# Calculated formation energy and maximum atomic spin moment for crystals of space group F-43m

Here are 9 crystals of space group F-43m with their formation energy and maximum atomic spin moment, calculated with PBE+U using VASP 6.6.1.

```
crystal	formation energy (eV/atom)	max. spin moment of an atom (μB)
TiNi4GeO8	-1.956	1.78
NiAg4F7	-1.460	1.78
MgCr4CoO8	-2.383	2.96
ZnCr4CoO8	-2.201	2.96
MnCoNi4O8	-1.252	4.00
Eu5Ni6Sn14Pb4	-0.259	6.73
La5Gd3Ir2Pb2	-0.522	6.97
Gd4AlCo	-0.210	7.06
Gd4MgCo	-0.109	7.08
```

Where the maximum atomic spin moment is larger, the formation energy tends to be higher too. MgCr4CoO8 doesn't follow this. Its maximum atomic spin moment is larger than that of TiNi4GeO8 (2.96 μB against 1.78 μB), yet its formation energy, −2.383 eV/atom, is lower than the −1.956 eV/atom of TiNi4GeO8. ZnCr4CoO8 and NiAg4F7 are another exception: ZnCr4CoO8 has the larger maximum atomic spin moment (2.96 μB against 1.78 μB), yet its formation energy is lower than that of NiAg4F7 (−2.201 eV/atom against −1.460 eV/atom). Averaged over the 3 crystals that contain gadolinium, the maximum atomic spin moment comes to 7.04 μB. For the rest it is 3.37 μB.